### Table: density, Fermi velocity, volume per atom and lattice parameter c of crystals with the hcp structure

The following table covers 10 crystals with the hcp structure. It shows their calculated density, Fermi velocity, volume per atom and lattice parameter c, obtained with rSCAN in VASP.

| crystal | density (g/cm³) | mean Fermi velocity (×10⁵ m/s) | volume per atom (Å³) | c (Å) |
|---|---|---|---|---|
| Bi | 11.1 | 11.875 | 31.381 | 6.02 |
| Mg | 1.8 | 10.516 | 22.463 | 5.16 |
| Zr | 6.5 | 3.760 | 23.392 | 5.14 |
| Au | 18.6 | 13.952 | 17.571 | 4.87 |
| Ag | 10.4 | 14.186 | 17.244 | 4.79 |
| Pt | 21.0 | 4.066 | 15.455 | 4.76 |
| Al | 2.8 | 15.334 | 16.050 | 4.64 |
| Ti | 4.6 | 2.931 | 17.197 | 4.63 |
| Ru | 12.4 | 6.666 | 13.484 | 4.25 |
| Cu | 9.2 | 10.666 | 11.489 | 4.17 |

Of all the crystals here, Bi has the largest volume per atom, with 31.381 Å³. The smallest volume per atom is found for Cu, with 11.489 Å³. On the whole, a larger volume per atom goes with a larger lattice parameter c in this table. A few crystals may not follow this. Not every pair fits. Compare Ti (volume per atom 17.197 Å³, lattice parameter c 4.63 Å) with Pt (volume per atom 15.455 Å³, lattice parameter c 4.76 Å). The volume per atom is larger for Ti, and yet the lattice parameter c is smaller.